Effective electron mass and minimum direct gap for a set of crystals of three elements

Listed here are the effective electron mass and minimum direct gap of 10 crystals of three elements, as obtained from LDA calculations run in GPAW 26.7.0 with local orbitals. Structural relaxation was done beforehand, with r2SCAN+rVV10. One column, the mean atomic mass, comes from the formula rather than from the calculations.

```
crystal            mean atomic mass (u)  electron mass (mₑ)  minimum direct gap (eV)
Pb2TeSe (Pmn2_1)                  155.2                0.14                    0.470
Ge2Bi2Se5 (P-3m1)                 106.5                0.15                    0.370
Sn4Se3S (Pm)                       93.0                0.21                    0.877
CdPbO2 (P4/nmm)                    87.9                0.47                    1.509
GeSnSe2 (Pm)                       87.3                0.30                    0.854
Sc2Ge2Se5 (P-3m1)                  70.0                0.23                    0.744
CdSnO2 (P4/nmm)                    65.8                0.52                    1.198
In2Ge2S5 (P-3m1)                   59.5                0.28                    0.686
CdGeO2 (P4/nmm)                    54.3                0.52                    1.667
B2PN (Amm2)                        16.7                0.41                    1.041
```

Crystals with a larger minimum direct gap mostly have a larger effective electron mass as well. Compare Sn4Se3S with In2Ge2S5. The minimum direct gap of Sn4Se3S is larger (0.877 eV against 0.686 eV), while its effective electron mass is smaller (0.21 mₑ against 0.28 mₑ), contrary to the tendency.